**Crystals that contain lead: density, minimum optical phonon frequency, formation energy and maximum zone-centre phonon frequency without LO shift**

We ran PBE calculations in VASP 6.6.1 for 13 crystals that contain lead. The table shows the resulting density, minimum optical phonon frequency, formation energy and maximum zone-centre phonon frequency without LO shift.

```
crystal	structure	density (g/cm³)	min. optical phonon at Γ (cm⁻¹)	formation energy (eV/atom)	max. phonon at Γ, no LO shift (cm⁻¹)
La2TiPbO6	R-3	6.8	68	-2.8211	618.37
Sr2TiPbO6	Amm2	6.0	54	-2.3651	693.21
CaPbS2	P4/mmm	5.1	69	-1.3323	175.87
InPb2BiO6	Fm-3m	9.1	-217	-1.0168	687.46
MgPbTeSe	R3m	6.5	58	-0.7177	192.84
Pb5Se4S	Immm	7.8	-36	-0.5618	179.76
Pb2SeS	Pmmn	7.6	-32	-0.5498	179.52
Pb6SeS5	C2/m	7.5	27	-0.5441	212.69
Cd2PbSe2S	I-4m2	5.4	20	-0.5105	229.49
Pb6TeSe2S3	P4/mmm	7.6	-55	-0.5075	187.80
SnPbTeS	P4/mmm	6.6	-128	-0.3062	98.66
HgPbSe2	P3m1	6.6	14	-0.2762	156.25
AgAuPb2	Heusler	12.2	49	0.0337	67.74
```

Of all crystals here, AgAuPb2 has the highest formation energy (0.0337 eV/atom) and La2TiPbO6 the lowest formation energy (−2.8211 eV/atom). In most cases, the crystal with the higher maximum zone-centre phonon frequency without LO shift has the lower formation energy. The trend fails for Cd2PbSe2S and CaPbS2. Cd2PbSe2S has the higher maximum zone-centre phonon frequency without LO shift of the two, 229.49 cm⁻¹ against 175.87 cm⁻¹. Still, its formation energy is higher, at −0.5105 eV/atom against −1.3323 eV/atom. Negative values in this table mark imaginary phonon frequencies. Where one appears, the structure is not stable in this form.